The following values of band gap, effective hole mass and effective electron mass were obtained from PBEsol calculations in VASP for 9 crystals of space group C2.

```
crystal,band gap (eV),hole mass (mₑ),electron mass (mₑ)
AlGa3Ag4Te4Se4,0.398,0.133,0.053
Zr2HfTiS6O2,0.651,0.707,0.401
BiSbS3,0.729,0.621,0.295
Al3GaAg4Te4Se4,0.735,0.216,0.093
AlInCdTe2S2,1.098,0.295,0.176
MgZn2Cd3S6,1.590,0.397,0.162
Cs3RbO4,1.720,1.659,0.573
Al3GaCd2Se8,1.747,0.347,0.166
TaNbAl2O8,2.772,1.013,3.064
```

Of all crystals listed, TaNbAl2O8 has the largest effective electron mass (3.064 mₑ), while AlGa3Ag4Te4Se4 has the smallest (0.053 mₑ). On the whole, a larger effective electron mass goes together with a larger effective hole mass in this table. One exception concerns AlInCdTe2S2 and MgZn2Cd3S6. The effective electron mass is larger for AlInCdTe2S2 (0.176 mₑ) than for MgZn2Cd3S6 (0.162 mₑ), while the effective hole mass of AlInCdTe2S2, at 0.295 mₑ, is smaller than that of MgZn2Cd3S6, at 0.397 mₑ.

Measured band gaps are usually larger than those calculated with PBEsol.